# Crystals of space group R3m: calculated shear modulus and Poisson's ratio

The table below gives the shear modulus and Poisson's ratio for 12 crystals of space group R3m, all of them calculated with PET-OMat-S in UPET 0.3.1.

```
crystal       shear modulus (GPa)  Poisson's ratio
Co2RhRu2                    135.0            0.234
HfNb4C2N3                   128.8            0.293
Co3Ni3Ru                    102.9            0.268
BaNiIr2                      35.6            0.321
Al4HgAs4Se                   33.9            0.267
Ga7Sb4P3                     31.7            0.250
GaIn4As3P2                   28.5            0.273
Al2In3Sb2As3                 24.8            0.275
VGaGeC                       24.1            0.386
In4Sb2AsP                    20.1            0.294
Ag4Bi4Se7S                   16.8            0.361
ZnIn3Pt2                     15.0            0.420
```

Crystals with a higher shear modulus tend to have a lower Poisson's ratio, although the trend is not strict. An exception is HfNb4C2N3: its shear modulus of 128.8 GPa is higher than that of Ga7Sb4P3 (31.7 GPa), but its Poisson's ratio is higher, 0.293 compared with 0.250.

In this set, the shear modulus is highest for Co2RhRu2 and lowest for ZnIn3Pt2, at 135.0 GPa and 15.0 GPa respectively. Of the crystals in the table, 4 contain indium. Their shear modulus averages 22.1 GPa, against 63.6 GPa for all others.